### Calculated values of minimum direct gaps for crystals that contain cadmium

The following table collects the calculated minimum direct gaps of 6 crystals that contain cadmium. The calculations were carried out in GPAW at the GLLB-SC level. The structures used here are those obtained earlier by relaxation with PBE. The mean atomic mass is determined by the formula alone and requires no calculation.

```
crystal,structure,minimum direct gap (eV),mean atomic mass (u)
MgCd3Te2Se2,P3m1,1.1,97
CdHClO,P6_3mc,4.8,41
Cd3Te2Se,P3m1,0.8,112
MgCd2SeS2,Imm2,2.7,65
ZnCd2Te3,P3m1,1.2,112
ZnCdHgTe3,Imm2,0.5,127
```

Crystals with a higher mean atomic mass tend to have a smaller minimum direct gap. An exception is ZnCd2Te3 compared with MgCd3Te2Se2. Although ZnCd2Te3 has the higher mean atomic mass, 112 u against 97 u, its minimum direct gap of 1.2 eV is larger than the 1.1 eV of MgCd3Te2Se2. Of all crystals listed, CdHClO has the largest minimum direct gap (4.8 eV) and ZnCdHgTe3 the smallest (0.5 eV).